Formation energy and density across a set of crystals that contain germanium

Below are the formation energy and density of 8 crystals that contain germanium. All values were calculated with SCAN using GPAW 26.7.0.

```
crystal          structure  formation energy (eV/atom)  density (g/cm³)
LiTlGe        half-Heusler                     −0.1650            7.224
GeS              rock salt                     −0.2285            4.455
LiInGe        half-Heusler                     −0.3119            5.169
Be2SiGeAs2P2            P1                     −0.3355            3.783
LiGaGe        half-Heusler                     −0.2890            4.678
ZnAg2Ge            Heusler                      0.1885            8.789
SiGe             NiAs type                      0.4418            4.716
LiAlGe        half-Heusler                     −0.3324            3.316
```

At the top end of the formation energy column is SiGe (0.4418 eV/atom), and at the bottom end is Be2SiGeAs2P2 (−0.3355 eV/atom). On the whole, the density follows the formation energy upward, although some crystals may not fit the trend. Compare GeS with LiInGe. The formation energy is higher for GeS (−0.2285 eV/atom against −0.3119 eV/atom), but the density of GeS is lower (4.455 g/cm³ against 5.169 g/cm³). For the 4 crystals that contain lithium, the formation energy comes to −0.2746 eV/atom on average, against 0.0166 eV/atom for the remaining ones. Along LiAlGe −0.3324 eV/atom, LiGaGe −0.2890 eV/atom, LiInGe −0.3119 eV/atom, LiTlGe −0.1650 eV/atom, where only one element moves down its group, the formation energy shows no steady trend.